# Volume per atom and density of crystals that contain nitrogen

The table lists the volume per atom and density of 9 crystals that contain nitrogen, calculated with MACE-MPA-0+D3(BJ) in MACE 0.3.16.

```
crystal,structure,volume per atom (Å³),density (g/cm³)
Ge3N4,Fd-3m,10.1,6.5
ZrIN,R-3m,20.8,6.2
AlBN2,Amm2,10.5,2.6
Li9P2N,R-3m,15.8,1.2
Ti2N2O,Cmc2_1,16.0,2.9
ZnGe2SnN4,Cm,13.4,6.0
AlN,rock salt,8.1,4.2
InAlN2,Cm,12.8,5.5
Ga4N3Cl3,Cm,19.5,3.6
```

The volume per atom is largest for ZrIN (20.8 Å³) and smallest for AlN (8.1 Å³). The density and the volume per atom show no clear relation in this table. For any crystal, density equals mean atomic mass over volume per atom. A mass in u divided by a volume in Å³, times 1.6605, yields the density in g/cm³. Averaged over the 3 crystals that contain aluminium, the volume per atom is 10.5 Å³. For the rest it is 15.9 Å³.